### Crystals that contain oxygen compared by density, band gap and volume per atom

We calculate the density, band gap and volume per atom of 14 crystals that contain oxygen. We use vdW-DF3-opt2 and run the calculations in Quantum ESPRESSO 7.5. The table below shows the results. Mean atomic mass is a property of the formula. It is not an output of the calculations.

| crystal | structure | density (g/cm³) | band gap (eV) | volume per atom (Å³) | mean atomic mass (u) |
|---|---|---|---|---|---|
| NaIO3 | P6_3 | 4.120 | 3.41 | 16.0 | 39.58 |
| MgMoO4 | I4_1/a | 4.660 | 2.30 | 10.9 | 30.71 |
| KNbO3 | cubic perovskite | 4.663 | 1.54 | 12.8 | 36.00 |
| BaSr3CaO5 | Cm | 4.997 | 2.60 | 17.3 | 52.03 |
| SrTiO3 | I4/mcm | 5.101 | 1.97 | 11.9 | 36.70 |
| Ba2Sr2CaO5 | Cm | 5.220 | 2.44 | 18.1 | 57.00 |
| SrRu2O6 | P-31m | 5.254 | 0.00 | 13.5 | 42.86 |
| Ba3SrCaO5 | Cm | 5.428 | 2.30 | 19.0 | 61.97 |
| Ba4CaO5 | I4/m | 5.624 | 2.14 | 19.8 | 66.94 |
| Cu2O | P4_32_12 | 6.286 | 0.00 | 12.6 | 47.70 |
| CuO | rock salt | 7.104 | 0.00 | 9.3 | 39.77 |
| AlWO4 | Cmmm | 7.555 | 0.00 | 10.1 | 45.80 |
| IrRuO4 | I4_1md | 9.315 | 0.00 | 10.6 | 59.55 |
| Ir3RuO8 | Immm | 10.434 | 0.00 | 10.7 | 67.14 |

The density and the band gap tend to move in opposite directions. A higher density usually goes with a smaller band gap. KNbO3 has a density of 4.663 g/cm³ and a band gap of 1.54 eV. Ba3SrCaO5 has a higher density, 5.428 g/cm³. Its band gap, 2.30 eV, is nonetheless larger. This pair goes against the trend. The 3 crystals that contain ruthenium have a mean density of 8.334 g/cm³. The others have a mean of 5.523 g/cm³. Ba2Sr2CaO5 and SrRu2O6 have nearly the same density, 5.220 g/cm³ and 5.254 g/cm³. Their band gap differs clearly: 2.44 eV against 0.00 eV. NaIO3 shows the lowest density, 4.120 g/cm³. Ir3RuO8 shows the highest, 10.434 g/cm³.